Calculations with MACE-MPA-0, carried out in MACE 0.3.16, provided the Poisson's ratio and Debye temperature of the 15 crystals that contain tin given in the table.

| crystal | structure | Poisson's ratio | elastic Debye temperature (K) |
|---|---|---|---|
| ZnTl2SnS4 | C2/m | 0.2668 | 169 |
| ZnSnSe2 | R-3m | 0.3637 | 197 |
| AlCu3Ag3Sn | Pm | 0.3875 | 213 |
| CoNiSn4 | P4/mmm | 0.3162 | 249 |
| Ge2SnO6 | C2 | 0.2357 | 262 |
| Si6GeSn4C | Pc | 0.3311 | 265 |
| TiSnPb2O6 | P4mm | 0.3181 | 276 |
| Mn2AlGaSn2 | P4mm | 0.2529 | 301 |
| Si3SnO8 | P1 | 0.2849 | 318 |
| Ba2Zr3SnO9 | P4/mmm | 0.3412 | 413 |
| CuSnO3 | Pca2_1 | 0.3055 | 436 |
| Si5SnC2 | Cm | 0.2819 | 485 |
| Zn3Al2SnO8 | Cm | 0.3388 | 501 |
| Si2SnN4 | P2_1/m | 0.3387 | 538 |
| SiSn3O8 | P2/m | 0.2849 | 587 |

Of the crystals listed, SiSn3O8 has the highest Debye temperature (587 K) and ZnTl2SnS4 the lowest Debye temperature (169 K). No clear relation between the Debye temperature and the Poisson's ratio is apparent in this table. Among the crystals in the table, 5 contain silicon. Their mean Debye temperature is 439 K, while that of the others is 302 K.